This table lists formation energy and product of resistivity and mean free path for 9 crystals of two elements, all calculated with r2SCAN in the unnamed plane-wave code.

```
crystal   structure  formation energy (eV/atom)  resistivity × mean free path (×10⁻¹⁶ Ω m²)
TiNb3        P4/mmm                        0.04                                         4.9
V5Ru           Cmmm                       -0.25                                         6.4
TiCu2        P6/mmm                       -0.11                                         8.7
Al5Ni          C2/m                       -0.15                                         9.0
In3Ir2        P-3m1                       -0.23                                        10.6
SrSi2        P6/mmm                       -0.36                                        10.7
Ta2Co        I4/mcm                       -0.19                                        12.3
HfGe           Cmcm                       -0.67                                        20.9
Pt3Sn    Cu3Au type                       -0.39                                        31.6
```

Formation energy and product of resistivity and mean free path mostly pull in opposite directions in this table. One exception is Al5Ni against V5Ru: Al5Ni has the higher formation energy (-0.15 eV/atom versus -0.25 eV/atom), but its product of resistivity and mean free path is larger, 9.0 ×10⁻¹⁶ Ω m² versus 6.4 ×10⁻¹⁶ Ω m². TiNb3 has the highest formation energy here, 0.04 eV/atom. At the other end is HfGe, with -0.67 eV/atom.